Density, minimum optical phonon frequency, formation energy and maximum zone-centre phonon frequency without LO shift for crystals of space group C2/m

This page gathers density, minimum optical phonon frequency, formation energy and maximum zone-centre phonon frequency without LO shift for 7 crystals of space group C2/m. None of these numbers are measured. They come from PBEsol calculations run in VASP.

| crystal | density (g/cm³) | min. optical phonon at Γ (cm⁻¹) | formation energy (eV/atom) | max. phonon at Γ, no LO shift (cm⁻¹) |
|---|---|---|---|---|
| SnPb2O6 | 9.0 | 79.49 | −1.10 | 610.52 |
| TiRuSb2O6 | 6.5 | −402.56 | −1.43 | 741.07 |
| Li5NbO5 | 3.3 | 25.68 | −2.36 | 721.97 |
| Ta2SO4 | 5.2 | −316.44 | −2.23 | 933.29 |
| Hf3C2N | 13.3 | 122.31 | −1.41 | 697.40 |
| CaZnO2 | 4.9 | −93.37 | −2.20 | 512.21 |
| Li2ZnGeO4 | 5.0 | 150.90 | −1.87 | 597.79 |

The highest density in the table belongs to Hf3C2N (13.3 g/cm³). The lowest density belongs to Li5NbO5 (3.3 g/cm³). On the whole, a higher density goes with a higher formation energy in this table. Expect some exceptions. Compare Ta2SO4 with CaZnO2: Ta2SO4 has a higher density (5.2 g/cm³ versus 4.9 g/cm³), and still its formation energy of −2.23 eV/atom is lower than the −2.20 eV/atom of CaZnO2.

In the table below, a negative phonon frequency stands for an imaginary one. An imaginary frequency means the structure is not stable in this form.